# Calculated Fermi velocity, density of states near the Fermi level and volume per atom of crystals of space group R-3m

We calculated the Fermi velocity, density of states near the Fermi level and volume per atom of 9 crystals of space group R-3m with PBE in VASP and list the results below.

| crystal | mean Fermi velocity (×10⁵ m/s) | DOS within 0.2 eV of the Fermi level (states/eV per atom) | volume per atom (Å³) |
|---|---|---|---|
| TiCrC2 | 2.718 | 0.52 | 9.2 |
| CuIr | 3.447 | 1.23 | 13.5 |
| PdIr | 3.817 | 1.31 | 14.8 |
| ScVC2 | 4.033 | 0.22 | 10.5 |
| MgZnTe2 | 4.270 | 0.28 | 25.5 |
| AlCuTe2 | 5.579 | 0.47 | 22.8 |
| AgSbTe2 | 6.265 | 0.23 | 28.6 |
| MgSiSb2 | 6.998 | 0.55 | 24.4 |
| Cd3Pb | 9.846 | 0.38 | 25.9 |

Among these crystals, the volume per atom is largest for AgSbTe2 (28.6 Å³) and smallest for TiCrC2 (9.2 Å³). Crystals with a larger volume per atom tend to have a higher Fermi velocity as well. One departure from this trend concerns CuIr and ScVC2. Although the volume per atom of CuIr is larger (13.5 Å³ versus 10.5 Å³), its Fermi velocity is lower (3.447 ×10⁵ m/s versus 4.033 ×10⁵ m/s).